We tabulate the mean nearest-neighbour distance, surface energy and maximum atomic spin moment for 6 films that contain platinum. Every entry was calculated. The method is r2SCAN, and the program is the unnamed code.

```
crystal          crystal structure    film  mean nearest-neighbour distance (Å)  surface energy (J/m²)  max. spin moment of an atom (μB)
Co3Ni2Pt(001)             I4_1/amd  10.5 Å                                2.486                   2.58                             2.187
Fe3Pt(311)              Cu3Au type   4.4 Å                                2.490                   2.22                             3.287
Ni4PdPt2(11-20)                R3m   4.0 Å                                2.450                   2.08                             1.218
VPt3(111)               Cu3Au type  11.3 Å                                2.676                   1.93                             1.856
MnPt3(111)              Cu3Au type  11.3 Å                                2.734                   1.78                             4.248
GdPt3(111)              Cu3Au type   4.7 Å                                2.804                   1.50                             7.022
```

The largest maximum atomic spin moment belongs to GdPt3(111), with 7.022 μB. The smallest belongs to Ni4PdPt2(11-20), with 1.218 μB. Crystals with a larger mean nearest-neighbour distance mostly have a larger maximum atomic spin moment as well. This is a tendency, not a strict rule. Compare VPt3(111) with Co3Ni2Pt(001). The mean nearest-neighbour distance is larger for VPt3(111), at 2.676 Å against 2.486 Å. The maximum atomic spin moment of VPt3(111), 1.856 μB, is nevertheless smaller than that of Co3Ni2Pt(001), 2.187 μB.